Table of shortest interatomic distance, density, volume per atom and band gap for crystals of the NiAs type

PBEsol calculations in the unnamed code give the shortest interatomic distance, density, volume per atom and band gap of the 12 crystals of the NiAs type listed here.

\begin{tabular}{lrrrr}
\hline
crystal & shortest distance (Å) & density (g/cm³) & volume per atom (Å³) & band gap (eV) \\
\hline
PdSb & 2.742 & 9.4 & 20.2 & 0.0 \\
BiPd & 2.810 & 11.8 & 22.1 & 0.0 \\
BiRh & 2.760 & 12.6 & 20.6 & 0.0 \\
CrAs & 2.483 & 6.9 & 15.3 & 0.0 \\
NiBi & 2.583 & 11.8 & 18.9 & 0.0 \\
PdTe & 2.781 & 9.2 & 21.0 & 0.0 \\
NiSb & 2.534 & 8.9 & 16.9 & 0.0 \\
GaN & 2.127 & 7.2 & 9.6 & 1.2 \\
TlCl & 3.167 & 6.3 & 31.6 & 1.8 \\
BaO & 2.739 & 6.2 & 20.5 & 2.2 \\
KH & 2.804 & 1.5 & 22.0 & 3.2 \\
KI & 3.511 & 3.2 & 43.1 & 3.8 \\
\hline
\end{tabular}

Crystals with a larger volume per atom mostly have a larger shortest interatomic distance as well. Against this tendency, BaO has a larger volume per atom than PdSb (20.5 Å³ against 20.2 Å³) and yet a smaller shortest interatomic distance (2.739 Å against 2.742 Å).